**Calculated formation energy and mean nearest-neighbour distance for crystals that contain titanium**

The table below lists the formation energy and mean nearest-neighbour distance of 18 crystals that contain titanium, all calculated with PBEsol in the unnamed code.

```
crystal       structure  formation energy (eV/atom)  mean nearest-neighbour distance (Å)
TiSi3O8           I-42d                      −2.886                                 1.63
TiTaNb2O8            Cm                      −2.737                                 1.91
Ti2MnFeO6            R3                      −2.335                                 1.92
Ti3W3C5              Cm                      −0.590                                 2.06
LaTiNO2            Pmma                      −2.774                                 2.07
Hf2Ti3MoN6           Cm                      −1.637                                 2.11
Ti5C2N3            R-3m                      −1.552                                 2.11
Sr2TiNbO6        P4/mmm                      −3.110                                 2.12
TiWBC               R3m                      −0.500                                 2.17
HfTi2AlN           Cmcm                      −1.063                                 2.24
Sr2Ti2As2OF2     I4/mmm                      −2.432                                 2.35
TiSe2            P2_1/c                      −0.993                                 2.49
ZrHf3Ti4Si8          Pm                      −0.875                                 2.52
Ti2Pb3S7         I4/mmm                      −0.792                                 2.52
TiCoTe4            P2/m                      −0.385                                 2.60
TiAl4Mo            Amm2                      −0.299                                 2.66
TiAlAg2            P4mm                      −0.170                                 2.78
MgTi            WC type                       0.226                                 2.87
```

The mean nearest-neighbour distance ranges from 1.63 Å for TiSi3O8 up to 2.87 Å for MgTi. Looking down the columns, crystals with a higher formation energy usually also show a larger mean nearest-neighbour distance. Ti3W3C5 and Sr2Ti2As2OF2 go against the trend. The formation energy is higher for Ti3W3C5 (−0.590 eV/atom versus −2.432 eV/atom), but the mean nearest-neighbour distance of Ti3W3C5 (2.06 Å) is smaller than that of Sr2Ti2As2OF2 (2.35 Å).